The formation energy, mean nearest-neighbour distance and density given here for 13 crystals of three elements come from PET-OMat-S calculations in UPET 0.3.1.

```
crystal            formation energy (eV/atom)  mean nearest-neighbour distance (Å)  density (g/cm³)
ZrNb2N3 (P-3m1)                         -1.22                                2.245              7.8
Na3SI (R3m)                             -1.16                                2.875              2.5
Pb5Se2S3 (R-3m)                         -0.56                                3.037              7.6
Co2MoB4 (Immm)                          -0.40                                1.937              7.4
CrCuSe2 (R3m)                           -0.37                                2.418              5.9
ScCdSi (P-6m2)                          -0.25                                2.752              5.3
Cu2GeSe3 (Cc)                           -0.24                                2.415              5.4
Mg3Cd3As4 (P-43m)                       -0.20                                2.723              4.6
Ga3Sb2As (P-4m2)                        -0.18                                2.617              5.2
Fe2NiPd (P4/mmm)                        -0.04                                2.592              9.2
CrCoSb4 (Fdd2)                          -0.01                                2.603              7.7
GaFe3P (Pm-3m)                           0.20                                2.256              6.2
Co8GeN (P-42m)                           0.30                                2.076              7.6
```

Knowing the mean nearest-neighbour distance says little here about the formation energy. The formation energy is highest for Co8GeN and lowest for ZrNb2N3, at 0.30 eV/atom and -1.22 eV/atom. ZrNb2N3 and GaFe3P are close in mean nearest-neighbour distance, at 2.245 Å and 2.256 Å, yet far apart in formation energy, at -1.22 eV/atom and 0.20 eV/atom.